Calculations with PBEsol in the unnamed plane-wave code give the density of states near the Fermi level and maximum atomic spin moment of the 9 nickel vacancies collected in the table.

| crystal | crystal structure | defect | DOS within 0.4 eV of the Fermi level (states/eV per atom) | max. spin moment of an atom (μB) |
|---|---|---|---|---|
| Mn2Ni5Pt | P4/mmm | Ni vacancy (next to 4 Mn and 8 Ni), cell of 31 atoms | 1.029 | 3.19 |
| FeNi4Pd2Pt | Pmm2 | Ni vacancy (site 4 of 4), −0.5% biaxial strain in the (010) plane, cell of 31 atoms | 1.111 | 2.96 |
| Fe2CoNi4Pd | Pmmm | Ni vacancy (site 1 of 3), cell of 31 atoms | 0.844 | 2.88 |
| FeNi | Fmmm | Ni vacancy (next to 7 Fe and 5 Ni), cell of 31 atoms | 0.992 | 2.69 |
| Fe7Ni | Cmmm | Ni vacancy, cell of 31 atoms | 1.035 | 2.48 |
| CoNiPd | P3m1 | Ni vacancy, cell of 26 atoms | 1.208 | 1.94 |
| FeNiP | P-62m | Ni vacancy, cell of 26 atoms | 0.652 | 1.43 |
| Th2Ni17 | P6_3/mmc | Ni vacancy (10-fold site), cell of 37 atoms | 1.400 | 0.40 |
| CaNi3O4 | Pm-3n | Ni vacancy, cell of 31 atoms | 0.539 | 0.19 |

Looking down the column for density of states near the Fermi level, we find the highest value for the Ni vacancy in Th2Ni17 (1.400 states/eV per atom) and the lowest for the Ni vacancy in CaNi3O4 (0.539 states/eV per atom). Knowing the maximum atomic spin moment of a crystal in this table tells us little about its density of states near the Fermi level.